### Single layers, calculated mean nearest-neighbour distance and band gap

The table lists mean nearest-neighbour distance and band gap for 12 single layers. All values were calculated at the PBE+D3(BJ) level with VASP 6.6.1.

```
crystal     mean nearest-neighbour distance (Å)  band gap (eV)
YBiTe3                                   3.0416          1.236
MnInBiTe4                                2.9082          0.000
TaSn3Se8                                 2.6618          0.000
TaPbPCl                                  2.5413          0.000
GaIn3Se3S                                2.5398          1.658
NbPt2Se3S3                               2.4683          0.000
SbAsP2                                   2.4243          0.531
BaSnF4                                   2.3465          4.157
Bi3N4                                    2.3149          0.000
Ta2PdBr3N3                               2.1406          0.872
Ti2BrN2F                                 2.1043          0.603
WSeC                                     2.0339          0.000
```

YBiTe3 has the largest mean nearest-neighbour distance here (3.0416 Å). WSeC has the smallest (2.0339 Å). Sorting by band gap does not bring any clear order into the mean nearest-neighbour distance.